The table below lists the maximum zone-centre phonon frequency without LO shift and minimum direct gap of 11 crystals of four elements, and every value in it was calculated with r2SCAN in the unnamed code.

```
crystal             max. phonon at Γ, no LO shift (cm⁻¹)  minimum direct gap (eV)
YScAl2O6 (Imm2)                                    777.1                    4.363
Cd3Br2Cl2F2 (Fmmm)                                 501.4                    2.950
KLaTi2O6 (Amm2)                                    745.0                    2.551
ThNaCuS3 (Cmcm)                                    315.2                    2.200
Sc3GaInN5 (R3m)                                    664.2                    2.124
Mg2GaAgSe4 (I-42m)                                 281.9                    2.000
HfTiSi2O8 (Immm)                                   891.9                    1.847
MgZnSnO3 (P3m1)                                    571.7                    1.370
GaCuSiO4 (Cc)                                     1005.9                    1.283
Al2Ga2Sb3As (R3m)                                  336.0                    0.693
Cd5HgSe3S3 (P3m1)                                  288.2                    0.604
```

If we compare the minimum direct gap with the maximum zone-centre phonon frequency without LO shift, no clear pattern appears in these data. If we sort the table by minimum direct gap, YScAl2O6 comes out on top with 4.363 eV, and Cd5HgSe3S3 sits at the bottom with 0.604 eV.